# Films that contain gallium: ionisation energy, electron affinity and band gap

Using GPAW 26.7.0 with PBE0@PBE, the ionisation energy, electron affinity and band gap were calculated for 16 films that contain gallium. The table below shows what came out. Before these calculations, the crystal structures had been relaxed with PBE.

\begin{tabular}{lrrrrr}
\hline
crystal & crystal structure & film & ionisation energy (eV) & electron affinity (eV) & band gap (eV) \\
\hline
Ga2O3(0001) & R-3c & 9.1 Å & 8.564 & 3.56 & 5.0 \\
AlGaO3(11-20) & R-3 & 7.4 Å & 8.792 & 4.10 & 4.7 \\
GaAlN2(010) & Cm & 6.3 Å & 7.148 & 2.94 & 4.2 \\
NaGaSe2(101) & I4/mcm & 7.4 Å & 6.440 & 2.91 & 3.5 \\
AgGaS2(110) & I-42d & 10.2 Å & 7.184 & 3.78 & 3.4 \\
GaInAsP(11-20) & P3m1 & 4.1 Å & 6.338 & 3.07 & 3.3 \\
Al2GaB3P3N3(10-10) & P31m & 4.8 Å & 6.335 & 3.30 & 3.0 \\
Al3Ga2As2P3(100) & Imm2 & 7.9 Å & 6.228 & 3.60 & 2.6 \\
Ga5AsP4(010) & Cm & 7.9 Å & 6.032 & 3.44 & 2.6 \\
AlGa2P3(100) & Cmc2\_1 & 5.8 Å & 6.503 & 3.92 & 2.6 \\
AlGaIn2N4(11-20) & P3m1 & 6.7 Å & 6.558 & 3.98 & 2.6 \\
Al2GaP3(010) & Imm2 & 17.5 Å & 6.348 & 3.84 & 2.5 \\
Ga3In2P5(100) & Imm2 & 6.0 Å & 6.109 & 4.21 & 1.9 \\
GaIn2N3(100) & Cmc2\_1 & 5.2 Å & 6.116 & 4.32 & 1.8 \\
GaAlSb2(11-20) & P3m1 & 6.6 Å & 5.657 & 4.04 & 1.6 \\
Al5Ga5Sb4As6(11-20) & – & 10 Å, Sb at the surface & 5.311 & 3.71 & 1.6 \\
\hline
\end{tabular}

Comparing any two crystals in the table, the one with the larger band gap will usually have the higher ionisation energy too. This is a general pattern rather than a rule without exceptions. One exception is given by GaInAsP(11-20) and AlGaIn2N4(11-20), with values of band gap of 3.3 eV and 2.6 eV and values of ionisation energy of 6.338 eV and 6.558 eV. Here the crystal with the larger band gap, GaInAsP(11-20), has the lower ionisation energy.